**Computed values of density, formation energy and mean nearest-neighbour distance: crystals of space group C2/m**

This table contains calculated density, formation energy and mean nearest-neighbour distance for 7 crystals of space group C2/m. Method: LDA. Program: SIESTA 5.4.2. The mean atomic mass derives from the composition alone and was not part of the calculations.

```json
[
  {"crystal": "Mg2Ge3", "density (g/cm³)": 4.723, "formation energy (eV/atom)": -0.03, "mean nearest-neighbour distance (Å)": 2.85, "mean atomic mass (u)": 53},
  {"crystal": "Pd3Pt2", "density (g/cm³)": 16.419, "formation energy (eV/atom)": -0.02, "mean nearest-neighbour distance (Å)": 2.72, "mean atomic mass (u)": 142},
  {"crystal": "SiSn3Se8", "density (g/cm³)": 5.700, "formation energy (eV/atom)": -0.19, "mean nearest-neighbour distance (Å)": 2.57, "mean atomic mass (u)": 85},
  {"crystal": "TiPtSe4", "density (g/cm³)": 7.661, "formation energy (eV/atom)": -0.70, "mean nearest-neighbour distance (Å)": 2.53, "mean atomic mass (u)": 93},
  {"crystal": "BaBiO3", "density (g/cm³)": 8.066, "formation energy (eV/atom)": -2.24, "mean nearest-neighbour distance (Å)": 2.26, "mean atomic mass (u)": 79},
  {"crystal": "SiGePb2O8", "density (g/cm³)": 7.990, "formation energy (eV/atom)": -1.65, "mean nearest-neighbour distance (Å)": 1.88, "mean atomic mass (u)": 54},
  {"crystal": "ZrSi3Ge2N8", "density (g/cm³)": 5.279, "formation energy (eV/atom)": -1.08, "mean nearest-neighbour distance (Å)": 1.85, "mean atomic mass (u)": 31}
]
```

ZrSi3Ge2N8 has the smallest mean nearest-neighbour distance in the table, at 1.85 Å. The largest mean nearest-neighbour distance, 2.85 Å, is found for Mg2Ge3. The table shows a tendency for the formation energy to be higher in crystals whose mean nearest-neighbour distance is larger. The tendency does not hold in every case. Compare BaBiO3 and ZrSi3Ge2N8: the former has the larger mean nearest-neighbour distance (2.26 Å against 1.85 Å), but its formation energy is lower (−2.24 eV/atom against −1.08 eV/atom).